## Calculated mean nearest-neighbour distance and density of crystals that contain aluminium

The table collects calculated mean nearest-neighbour distance and density for 9 crystals that contain aluminium. The method was EAM, and the program LAMMPS.

| crystal | structure | mean nearest-neighbour distance (Å) | density (g/cm³) |
|---|---|---|---|
| Ti3Al | P6_3/mmc | 2.889 | 4.1 |
| AlAg | P4/nmm | 2.850 | 6.7 |
| ZrAlCu | Imma | 2.719 | 6.1 |
| AlWMo2 | P2/m | 2.695 | 10.2 |
| AlCo2Ag | P-6m2 | 2.692 | 7.5 |
| Al2Cu3Ag | P3m1 | 2.664 | 6.7 |
| Al5Ni2 | R-3m | 2.537 | 4.3 |
| AlCoNi | P3m1 | 2.480 | 6.8 |
| AlNi | Pmmn | 2.429 | 5.8 |

The largest mean nearest-neighbour distance in the table belongs to Ti3Al, at 2.889 Å, and the smallest to AlNi, at 2.429 Å. Ordering the crystals by density does not bring any evident order to their mean nearest-neighbour distance.